# Computed volume per atom, maximum zone-centre phonon frequency without LO shift and minimum optical phonon frequency: crystals that contain carbon

The volume per atom, maximum zone-centre phonon frequency without LO shift and minimum optical phonon frequency shown here for 9 crystals that contain carbon are calculated values. VASP 6.6.1 was used, with PBEsol as the method. Unlike the other columns, the mean atomic mass follows directly from the formula.

| crystal | structure | volume per atom (Å³) | mean atomic mass (u) | max. phonon at Γ, no LO shift (cm⁻¹) | min. optical phonon at Γ (cm⁻¹) |
|---|---|---|---|---|---|
| BC2N | P222_1 | 5.83 | 12 | 1240.99 | 687 |
| TiNb2CN2 | Amm2 | 10.52 | 46 | 607.76 | 199 |
| TiSi5C6 | P3m1 | 10.75 | 22 | 898.21 | 88 |
| Zr3CN2 | P-3m1 | 12.14 | 52 | 590.39 | 143 |
| ZrSi2C3 | P6_3mc | 12.15 | 31 | 858.68 | -47 |
| Si2PbC3 | P3m1 | 12.71 | 50 | 865.88 | 103 |
| NbMoSiC | Pmm2 | 13.32 | 57 | 643.06 | 114 |
| BaSnCO | P3m1 | 20.25 | 71 | 491.32 | 66 |
| La3YC | Pm-3m | 28.87 | 104 | 139.40 | 61 |

The maximum zone-centre phonon frequency without LO shift of BC2N, 1240.99 cm⁻¹, is the highest value in the table. At the other end, 139.40 cm⁻¹ is obtained for La3YC. Crystals with a higher maximum zone-centre phonon frequency without LO shift tend to have a lower mean atomic mass. Si2PbC3 and TiNb2CN2 go against this. Although the maximum zone-centre phonon frequency without LO shift of Si2PbC3 (865.88 cm⁻¹) is higher than that of TiNb2CN2 (607.76 cm⁻¹), a higher mean atomic mass is obtained for Si2PbC3: 50 u against 46 u.

In the table of phonon frequencies, imaginary frequencies are listed as negative numbers. Where such a value appears, the structure is not stable in the form given.